**Linear thermal expansion coefficient at 300 K, density of states near the Fermi level, elastic constant C44 and heat capacity at 300 K for crystals that contain yttrium**

Set: 14 crystals that contain yttrium. Quantities: linear thermal expansion coefficient at 300 K, density of states near the Fermi level, elastic constant C44 and heat capacity at 300 K. Source: PBEsol calculations in Quantum ESPRESSO 7.5.

| crystal | linear thermal expansion at 300 K (×10⁻⁶/K) | DOS within 0.2 eV of the Fermi level (states/eV per atom) | C44 (GPa) | isobaric heat capacity at 300 K (J/(K·mol of atoms)) |
|---|---|---|---|---|
| YRh3B (Pm-3m) | 7.5 | 0.7 | 77.2 | 22.32 |
| YAu (CsCl type) | 13.4 | 0.6 | 37.6 | 25.56 |
| YRu2Ge2 (I4/mmm) | 7.8 | 0.6 | 57.8 | 23.84 |
| YRh2 (cubic Laves) | 8.5 | 0.6 | 90.4 | 24.59 |
| YSn3 (Cu3Au type) | 18.5 | 0.6 | 33.0 | 25.79 |
| YRu2Si2 (I4/mmm) | 6.6 | 0.5 | 76.2 | 22.44 |
| YIn (CsCl type) | 14.9 | 0.5 | 50.4 | 25.26 |
| YGa2 (P6/mmm) | 12.9 | 0.4 | 63.5 | 24.44 |
| YAg2 (I4/mmm) | 14.3 | 0.4 | 37.3 | 25.18 |
| YAu2 (I4/mmm) | 13.1 | 0.4 | 39.5 | 25.23 |
| YAl (CsCl type) | 12.6 | 0.4 | 70.4 | 23.97 |
| YInAg2 (Heusler) | 16.2 | 0.3 | 47.4 | 25.37 |
| YB2 (P6/mmm) | 5.9 | 0.3 | 172.1 | 18.26 |
| YSc2N3 (P-3m1) | 8.3 | 0.0 | 148.5 | 19.91 |

Top of the range in elastic constant C44: YB2, 172.1 GPa. Bottom: YSn3, 33.0 GPa. A higher heat capacity at 300 K usually goes with a lower elastic constant C44 in this table. Compare YRh2 and YRu2Ge2. YRh2 has the higher heat capacity at 300 K, 24.59 J/(K·mol of atoms) against 23.84 J/(K·mol of atoms). Its elastic constant C44, 90.4 GPa, is still higher than the 57.8 GPa of YRu2Ge2. One more exception concerns YInAg2 and YAg2. The heat capacity at 300 K is 25.37 J/(K·mol of atoms) for YInAg2 and 25.18 J/(K·mol of atoms) for YAg2, so it is higher for YInAg2. The elastic constant C44 is 47.4 GPa for YInAg2 and 37.3 GPa for YAg2. So YInAg2 has the higher elastic constant C44 here as well.